# Notes on films with (11-20) faces: band gap, ionisation energy and electron affinity

This table gives the band gap, ionisation energy and electron affinity of 11 films with (11-20) faces. The values are results of calculations with r2SCAN+D4 in VASP 6.6.1. The structures used here come from an earlier relaxation with PBE.

| crystal | crystal structure | film | band gap (eV) | ionisation energy (eV) | electron affinity (eV) |
|---|---|---|---|---|---|
| LiCl(11-20) | wurtzite | 11.8 Å | 6.63 | 7.95 | 1.32 |
| Mg3ZnO4(11-20) | P3m1 | 6.6 Å | 2.84 | 5.73 | 2.89 |
| GaInAsP(11-20) | P3m1 | 4.1 Å | 2.14 | 5.78 | 3.63 |
| MgCd2Te3(11-20) | P3m1 | 9.3 Å | 2.12 | 5.77 | 3.65 |
| GaInSb2(11-20) | P3m1 | 9.1 Å | 1.13 | 4.98 | 3.84 |
| Cd2SeS(11-20) | P3m1 | 8.6 Å | 2.08 | 6.27 | 4.19 |
| LiGaSe2(11-20) | – | 8 Å, Se at the surface | 1.72 | 6.04 | 4.32 |
| Ga2InSb2As(11-20) | P3m1 | 6.6 Å | 0.53 | 4.99 | 4.46 |
| Si3C(11-20) | P3m1 | 3.4 Å | 0.27 | 4.75 | 4.48 |
| Ga3Sb2As(11-20) | P3m1 | 6.4 Å | 0.40 | 4.95 | 4.55 |
| HgCdSe2(11-20) | P3m1 | 8.8 Å | 1.35 | 5.92 | 4.57 |

On the whole, the electron affinity is smaller where the band gap is larger. This is a tendency, not a law. Compare LiGaSe2(11-20) and GaInSb2(11-20). The band gap of LiGaSe2(11-20) is larger, at 1.72 eV against 1.13 eV. Yet its electron affinity is larger: 4.32 eV against 3.84 eV. The same holds for HgCdSe2(11-20) and Ga2InSb2As(11-20). The band gap of HgCdSe2(11-20) is 1.35 eV, and that of Ga2InSb2As(11-20) is 0.53 eV. Thus HgCdSe2(11-20) has the larger band gap. Its electron affinity of 4.57 eV is nevertheless larger than the 4.46 eV of Ga2InSb2As(11-20).